## Crystals that contain oxygen, calculated effective electron mass, formation energy and mean nearest-neighbour distance

Calculated values of effective electron mass, formation energy and mean nearest-neighbour distance are given below for 13 crystals that contain oxygen. All calculations used PBEsol and were run in GPAW.

```
crystal     structure  electron mass (mₑ)  formation energy (eV/atom)  mean nearest-neighbour distance (Å)
KLaZr2O6        I-42m                 3.1                     -3.2677                               2.1880
Y4Ti3SnO14       R-3m                 1.5                     -3.2412                               2.0238
Ba2ScTaO6        Pmm2                 0.5                     -3.2105                               2.1582
TaNbO5         Pmn2_1                 0.5                     -2.7891                               1.8709
ZrSi3O8          C2/m                 1.1                     -2.7835                               1.8146
Ba2TiSnO6        Amm2                 0.4                     -2.7439                               2.1250
Ca3AsPO8          R3m                 0.5                     -2.5834                               1.7792
Ti2GeSnO8        Cmm2                 1.4                     -2.3792                               1.9342
Si2GeSnO8        Immm                 0.3                     -2.1528                               1.8313
TaSbO5           Pmmm                 0.4                     -2.0422                               1.9347
MgSn2O5          Cmcm                 0.3                     -1.9774                               2.0194
SiGe2SnO8        Immm                 0.3                     -1.9379                               1.8550
CdSnO3            R3c                 0.1                     -1.4875                               2.0809
```

The data suggest that the formation energy is generally lower for crystals with a larger effective electron mass. Ti2GeSnO8 and Ba2ScTaO6 are an exception: the effective electron mass of Ti2GeSnO8 is larger (1.4 mₑ against 0.5 mₑ), but its formation energy of -2.3792 eV/atom is higher than that of Ba2ScTaO6 (-3.2105 eV/atom). The highest formation energy belongs to CdSnO3 (-1.4875 eV/atom) and the lowest to KLaZr2O6 (-3.2677 eV/atom). Splitting the table, the 7 crystals that contain tin give a mean formation energy of -2.2743 eV/atom and the others -2.7794 eV/atom.